The 20 crystals of space group Cm in the table come with their band gaps. These are PBE results from Quantum ESPRESSO. Before these calculations, all structures had been relaxed with r2SCAN. Note on the mass column: these values come from the formulas, not from the calculations.

| crystal | band gap (eV) | mean atomic mass (u) |
|---|---|---|
| Si5C3 | 0.00 | 22.1 |
| TaNb5Bi6 | 0.00 | 158.3 |
| Pb4IBr7 | 2.48 | 126.3 |
| SnPb5Se3S3 | 0.33 | 124.0 |
| Ta3NbN4O4 | 2.06 | 63.0 |
| Al3InO6 | 3.31 | 29.2 |
| TaVMoO8 | 1.08 | 41.4 |
| Si6Ge2Sn3C | 0.00 | 56.8 |
| Si2Sn3 | 0.00 | 82.5 |
| Ta3SbN4O4 | 2.23 | 65.4 |
| Y2Al3BN6 | 2.05 | 29.5 |
| Sr4IBr7 | 4.04 | 86.4 |
| ZrSnPb2Se6 | 0.77 | 109.8 |
| LaAl2Bi5O12 | 2.58 | 71.5 |
| In3SbAsP | 0.00 | 95.4 |
| Mg4IBr7 | 2.88 | 65.3 |
| B4PN3 | 1.42 | 14.5 |
| Ca4IBr7 | 3.97 | 70.5 |
| InB5N6 | 0.65 | 21.1 |
| Al4W | 0.00 | 58.4 |

The series Mg4IBr7 2.88 eV, Ca4IBr7 3.97 eV, Sr4IBr7 4.04 eV changes one element down a group. The band gap goes up with every step. In these crystals, mean atomic mass and band gap do not appear to be related in any clear way. The mean atomic mass of Pb4IBr7 (126.3 u) is close to that of SnPb5Se3S3 (124.0 u). The band gap, however, is 2.48 eV for Pb4IBr7 and 0.33 eV for SnPb5Se3S3.